# Comparing crystals that contain mercury by density, maximum zone-centre phonon frequency without LO shift and volume per atom

For 11 crystals that contain mercury we calculated the density, maximum zone-centre phonon frequency without LO shift and volume per atom with PBEsol in the unnamed plane-wave code, and the results are in the table below.

```
crystal,structure,density (g/cm³),"max. phonon at Γ, no LO shift (cm⁻¹)",volume per atom (Å³)
Cd2HgTe3,Imm2,6.5,152.7,34.27
Cu2HgSnTe4,I-42m,6.7,184.5,29.47
Na4HgSb2,R-3m,3.8,189.2,33.22
Cd3HgSe4,P3m1,6.3,190.3,28.32
Cd4HgSe5,Imm2,6.1,191.0,28.27
Zn2HgSe3,I2_12_12_1,7.2,221.5,21.80
CdHg2Se2S,Cmc2_1,7.1,271.5,27.40
TiCu2HgTe4,I-42m,6.6,284.4,28.04
Ba2FeHgS4,P4/mmm,5.0,357.2,27.29
CdCo6Hg2Si3,Cmmm,10.6,381.9,12.38
Be4HgSe4S,Imm2,5.3,587.8,18.30
```

On the whole, the maximum zone-centre phonon frequency without LO shift and the volume per atom move in opposite directions: a higher maximum zone-centre phonon frequency without LO shift tends to come with a smaller volume per atom. The trend breaks for TiCu2HgTe4 and Zn2HgSe3. TiCu2HgTe4 has a maximum zone-centre phonon frequency without LO shift of 284.4 cm⁻¹ and Zn2HgSe3 one of 221.5 cm⁻¹, yet the volume per atom is 28.04 Å³ for TiCu2HgTe4 and 21.80 Å³ for Zn2HgSe3, so larger for TiCu2HgTe4.

The 3 crystals that contain sulfur have a mean maximum zone-centre phonon frequency without LO shift of 405.5 cm⁻¹, the others one of 224.4 cm⁻¹. Of all crystals in the table, Be4HgSe4S has the highest maximum zone-centre phonon frequency without LO shift (587.8 cm⁻¹) and Cd2HgTe3 the lowest maximum zone-centre phonon frequency without LO shift (152.7 cm⁻¹).